The 8 point defects in crystals that contain oxygen in the table below are compared by their change in volume per atom, distance to the site's neighbours and gap between filled and empty levels, which were computed with the unnamed plane-wave code at the PBEsol level.

| crystal | crystal structure | defect | change in volume (%) | mean distance to neighbours (Å) | gap between filled and empty levels (eV) |
|---|---|---|---|---|---|
| LiNbO3 | R-3 | K-doped, cell of 40 atoms | 5.45 | 2.466 | 3.961 |
| SiO2 | P4_12_12 | Pb-doped, cell of 24 atoms | 5.36 | 2.039 | 2.457 |
| MgO2 | Pa-3 | Ba-doped, cell of 48 atoms | 4.75 | 2.529 | 3.363 |
| TiZnO3 | R3c | Bi-doped, cell of 40 atoms | 3.39 | 2.143 | 0.000 |
| SnSiO4 | C222_1 | Bi-doped, cell of 24 atoms | 2.75 | 2.114 | 0.353 |
| Ba2In2O5 | Ima2 | Pb-doped, cell of 36 atoms | 2.02 | 2.275 | 0.000 |
| Hf3N2O3 | Cmcm | 12.5% C | 0.55 | 2.176 | 0.000 |
| BiFeO3 | R3c | Cu-doped, cell of 40 atoms | -0.95 | 2.064 | 0.000 |

There is a tendency in the table for a larger gap between filled and empty levels to go together with a larger change in volume per atom, even if not every crystal fits it. One exception can be seen when comparing Ba-doped MgO2 with Pb-doped SiO2. Although Ba-doped MgO2 has the larger gap between filled and empty levels (3.363 eV against 2.457 eV), its change in volume per atom of 4.75 % is smaller than that of Pb-doped SiO2, which is 5.36 %.